What the table holds is the bulk modulus, minimum optical phonon frequency, shear modulus and formation energy of 11 crystals of three elements, and every value comes from a PET-OMat-S calculation run in UPET.

| crystal | structure | bulk modulus (GPa) | min. optical phonon at Γ (cm⁻¹) | shear modulus (GPa) | formation energy (eV/atom) |
|---|---|---|---|---|---|
| HfSiGe | C2/c | 124 | 102.43 | 83.67 | −0.45 |
| YInP2 | R-3m | 77 | 84.98 | 30.52 | −0.70 |
| Ba2HfTe4 | I4/mmm | 36 | −28.84 | 15.36 | −1.28 |
| ZnNi2Ge | Heusler | 146 | 140.58 | 33.55 | −0.23 |
| Ag2Ir3Ru5 | Cmmm | 234 | 66.60 | 109.37 | 0.40 |
| Al2CoNi | Pmm2 | 143 | 121.50 | 64.44 | −0.36 |
| Zr4CN3 | I4/mmm | 235 | 157.78 | 147.54 | −1.63 |
| ZrTa3Si4 | Pmmm | 155 | −95.01 | 67.52 | −0.28 |
| ZrHfNi6 | P-6m2 | 178 | 106.78 | 73.88 | −0.50 |
| BeCuS2 | P-4m2 | 84 | 134.00 | 30.13 | −0.58 |
| In5SbAs4 | I-4m2 | 46 | 36.82 | 23.50 | −0.20 |

Of all the crystals here, Zr4CN3 gives the highest bulk modulus, 235 GPa, and Ba2HfTe4 the lowest bulk modulus, 36 GPa. On the whole, bulk modulus and shear modulus go up together, in the sense that crystals whose bulk modulus is higher mostly have a higher shear modulus. Not every pair fits. With 146 GPa, ZnNi2Ge has a higher bulk modulus than HfSiGe (124 GPa), and still its shear modulus of 33.55 GPa is lower than that of HfSiGe, 83.67 GPa. Quick point about the phonon table. Negative entries stand for imaginary frequencies, so any row with one belongs to a structure that isn't stable in this arrangement.